For each of 21 crystals with the rock-salt structure, the table lists the heat capacity at 300 K, shear modulus, lattice parameter a and Poisson's ratio. These are computed values, obtained with PET-OMAD-S as implemented in UPET 0.3.1.

| crystal | isobaric heat capacity at 300 K (J/(K·mol of atoms)) | shear modulus (GPa) | a (Å) | Poisson's ratio |
|---|---|---|---|---|
| NiH | 15 | 104.9 | 3.6701 | 0.31 |
| TiB | 19 | 65.4 | 4.4896 | 0.33 |
| MgO | 19 | 126.8 | 4.2185 | 0.19 |
| LiF | 21 | 56.2 | 4.0025 | 0.23 |
| CaO | 22 | 76.2 | 4.7663 | 0.22 |
| SrO | 23 | 55.9 | 5.1243 | 0.24 |
| ScSe | 24 | 41.8 | 5.3960 | 0.31 |
| YSe | 24 | 24.1 | 5.6896 | 0.36 |
| ScSb | 24 | 36.4 | 5.8026 | 0.27 |
| YSb | 24 | 35.5 | 6.1148 | 0.27 |
| MgTe | 24 | 30.9 | 5.9036 | 0.25 |
| CaTe | 25 | 25.6 | 6.2916 | 0.25 |
| LaTe | 25 | 14.8 | 6.3898 | 0.41 |
| SrSe | 25 | 26.7 | 6.1972 | 0.23 |
| LiCl | 25 | 23.4 | 5.0641 | 0.22 |
| KF | 25 | 17.9 | 5.3091 | 0.26 |
| InAs | 25 | 26.2 | 5.6561 | 0.33 |
| SnSb | 25 | 27.1 | 6.0822 | 0.29 |
| SnSe | 26 | 22.6 | 5.9464 | 0.32 |
| InTe | 26 | 17.0 | 6.1471 | 0.33 |
| RbI | 26 | 5.0 | 7.2947 | 0.30 |

Crystals with a higher shear modulus mostly have a lower heat capacity at 300 K. One exception is SnSb. Its shear modulus is higher than that of YSe (27.1 GPa against 24.1 GPa), and still its heat capacity at 300 K, at 25 J/(K·mol of atoms), is higher than that of YSe, at 24 J/(K·mol of atoms). Going down a group in the series MgO 126.8 GPa, CaO 76.2 GPa, SrO 55.9 GPa, the shear modulus decreases at every step. Of the crystals in the table, MgO has the highest shear modulus (126.8 GPa) and RbI the lowest (5.0 GPa). The 3 crystals that contain oxygen have a mean shear modulus of 86.3 GPa. For the others, the mean is 33.4 GPa.